**Crystals of space group R3m that contain arsenic and their estimated Vickers hardness and Grüneisen parameter**

Below you'll find 7 crystals of space group R3m that contain arsenic with their estimated Vickers hardness and Grüneisen parameter. These are calculated values. The method was PBEsol, run in Quantum ESPRESSO 7.5.

| crystal | estimated Vickers hardness (GPa) | Grüneisen parameter at 300 K |
|---|---|---|
| B2SbAs | 15.3 | 0.88 |
| GaBAs2 | 9.8 | 0.86 |
| AlBAs2 | 9.0 | 0.75 |
| Al2AsP | 6.4 | 0.54 |
| GaAlAs2 | 6.2 | 0.68 |
| Al2SbAs | 5.0 | 0.58 |
| AlInAs2 | 4.8 | 0.62 |

Crystals with a larger Grüneisen parameter mostly have a higher estimated Vickers hardness as well. It is a tendency, not a strict rule. AlInAs2 is one case that doesn't fit. Its Grüneisen parameter of 0.62 is larger than the 0.54 of Al2AsP. Its estimated Vickers hardness of 4.8 GPa is lower than the 6.4 GPa of Al2AsP. For Grüneisen parameter, B2SbAs is at the top with 0.88. Al2AsP is at the bottom with 0.54.